Calculated density, maximum zone-centre phonon frequency without LO shift and minimum direct gap for crystals that contain silver

Using SIESTA with PBE+D3(BJ), we obtained the density, maximum zone-centre phonon frequency without LO shift and minimum direct gap of 9 crystals that contain silver, listed in the table below.

```
crystal    structure  density (g/cm³)  max. phonon at Γ, no LO shift (cm⁻¹)  minimum direct gap (eV)
KAgSiF6        F-43m              3.3                                 686.8                     3.38
Mg3Ag2S4       P-43m              3.4                                 341.9                     1.32
KAgGeF6        F-43m              3.5                                 544.6                     2.13
KAgSnF6        F-43m              3.6                                 512.3                     1.53
LiAgCl2         R-3m              4.1                                 295.1                     3.15
Mg3Ag2Se4      P-43m              4.4                                 298.0                     0.95
Mg3Ag2Te4      P-43m              4.8                                 271.0                     1.07
CuAg2Br3       P-3m1              6.5                                 151.0                     0.44
Ag2Bi2SO3       Imm2              8.1                                 379.7                     0.41
```

Crystals with a higher density mostly have a smaller minimum direct gap. LiAgCl2 and Mg3Ag2S4 go against this tendency. LiAgCl2 has the higher density (4.1 g/cm³ against 3.4 g/cm³), yet its minimum direct gap, 3.15 eV, is larger than that of Mg3Ag2S4, 1.32 eV. Each step in KAgSiF6 3.3 g/cm³, KAgGeF6 3.5 g/cm³, KAgSnF6 3.6 g/cm³ takes one element one period further down its group, and each step raises the density.